This table lists the effective hole masses of 14 crystals that contain zinc, which I calculated with PBEsol in SIESTA. All structures come from an earlier relaxation with r2SCAN, and I used them as they were. Note on the mean atomic mass: it is derived from the formula, not from the calculations.

| crystal | mean atomic mass (u) | hole mass (mₑ) |
|---|---|---|
| Zn3Cd3Te4Se2 (Pm) | 100 | 0.16 |
| Zn3Cd3Te4SeS (P1) | 96 | 0.16 |
| Zn2Si2SbAsP2 (P1) | 56 | 0.18 |
| Zn3P2 (Ia-3) | 52 | 0.21 |
| Zn4PbTe4Se (R3m) | 106 | 0.32 |
| ZnGeN2 (Pna2_1) | 42 | 0.52 |
| MgZn4O5 (Imm2) | 37 | 0.61 |
| MgZn3O4 (Cm) | 36 | 0.69 |
| Mg5ZnO6 (P31m) | 24 | 1.09 |
| ZnGa2In2CdO8 (Pm) | 48 | 1.15 |
| Mg4Zn3O7 (C2/m) | 29 | 1.39 |
| NaZnBO3 (C2/c) | 25 | 1.44 |
| Mg6ZnO7 (R-3m) | 23 | 1.58 |
| Zn2GeSnO6 (R3) | 42 | 2.36 |

Most crystals with a higher mean atomic mass come out with a smaller effective hole mass. Against this tendency, the effective hole mass of Zn2GeSnO6 (2.36 mₑ) is larger than that of Mg5ZnO6 (1.09 mₑ), although Zn2GeSnO6 has a higher mean atomic mass (42 u against 24 u). Averaged over the 8 crystals that contain oxygen, the effective hole mass is 1.29 mₑ. For the rest it is 0.26 mₑ.